## Point defects in crystals that contain caesium compared by gap between filled and empty levels and maximum atomic spin moment

For 7 point defects in crystals that contain caesium, we calculated the gap between filled and empty levels and maximum atomic spin moment with PBE0@PBE, using GPAW 26.7.0. The results are collected in the table that follows. The atomic positions and cell shapes come from an earlier relaxation with PBE, a different method from the one used for the values themselves.

| crystal | crystal structure | defect | gap between filled and empty levels (eV) | max. spin moment of an atom (μB) |
|---|---|---|---|---|
| Cs2RbF3 | Fmmm | Se-doped, −1.2% biaxial strain in the (110) plane, cell of 30 atoms | 2.53 | 0.4 |
| CsLiSO4 | P6_3 | S vacancy, cell of 27 atoms | 3.59 | 0.9 |
| CsAlO2 | Fd-3m | Al interstitial, cell of 33 atoms | 2.13 | 0.1 |
| Cs2PdCl4 | P4/mmm | Cl vacancy, cell of 27 atoms | 2.75 | 0.6 |
| CsH | CsCl type | H vacancy, cell of 31 atoms | 1.56 | 0.0 |
| CsGaS2 | C2/c | Cs interstitial, cell of 33 atoms | 1.67 | 0.2 |
| CsRbTeBr6 | F-43m | Te vacancy, cell of 35 atoms | 2.43 | 0.5 |

The gap between filled and empty levels ranges from 1.56 eV for the H vacancy in CsH up to 3.59 eV for the S vacancy in CsLiSO4. Crystals with a larger maximum atomic spin moment tend to have a larger gap between filled and empty levels as well. One exception is the Cs interstitial in CsGaS2. Its maximum atomic spin moment of 0.2 μB is larger than the 0.1 μB of the Al interstitial in CsAlO2, but its gap between filled and empty levels, at 1.67 eV, is smaller than that of the Al interstitial in CsAlO2, at 2.13 eV.